Crystals that contain copper and their calculated formation energy, volume per atom and net spin moment per atom

We computed the formation energy, volume per atom and net spin moment per atom of 11 crystals that contain copper with PBE in VASP. The values are listed below. The mean atomic mass is given for reference. It depends only on the formula and was not computed. Volumes calculated with PBE are usually a little larger than measured volumes. The densities are correspondingly slightly too low.

| crystal | structure | formation energy (eV/atom) | volume per atom (Å³) | net moment per atom (μB) | mean atomic mass (u) |
|---|---|---|---|---|---|
| MnCuAg2 | P4/mmm | 0.20 | 15.77 | 1.01 | 83.56 |
| ScCo2CuS4 | P4/mmm | -0.43 | 15.62 | 0.15 | 44.33 |
| CoNiCuSn | P2_1/m | 0.00 | 13.48 | 0.32 | 74.97 |
| Zr6Mn6Zn16Cu | Fm-3m | -0.12 | 15.97 | 0.55 | 68.50 |
| AlCoCu2 | Cmmm | -0.06 | 12.28 | 0.35 | 53.25 |
| Cu2HgSnO4 | I-42m | -0.63 | 14.71 | 0.02 | 63.80 |
| Ca2Fe2CuP4 | Ibam | -0.73 | 16.17 | 0.00 | 42.14 |
| AlInFe2Cu2 | P-6m2 | 0.08 | 14.03 | 0.76 | 63.43 |
| CoCu2Au | F-43m | 0.20 | 13.49 | 0.42 | 95.75 |
| Fe4CoNi2Cu | P4/mmm | 0.02 | 11.47 | 1.65 | 57.91 |
| VCr4CuS8 | F-43m | -0.67 | 17.66 | 0.71 | 41.35 |

The mean atomic mass hardly distinguishes Cu2HgSnO4 (63.80 u) from AlInFe2Cu2 (63.43 u), but the formation energy does: -0.63 eV/atom against 0.08 eV/atom. Looking down the table, one sees that the formation energy mostly follows the mean atomic mass: crystals with a higher mean atomic mass usually have a higher formation energy. A comparison of Zr6Mn6Zn16Cu with Fe4CoNi2Cu runs against this tendency: Zr6Mn6Zn16Cu has a higher mean atomic mass (68.50 u against 57.91 u), and yet its formation energy, -0.12 eV/atom, is lower than the 0.02 eV/atom of Fe4CoNi2Cu. The tendency is broken again by Cu2HgSnO4 and AlCoCu2. For Cu2HgSnO4 we find a higher mean atomic mass than for AlCoCu2, namely 63.80 u against 53.25 u, and yet a formation energy of -0.63 eV/atom, which is lower than the -0.06 eV/atom found for AlCoCu2.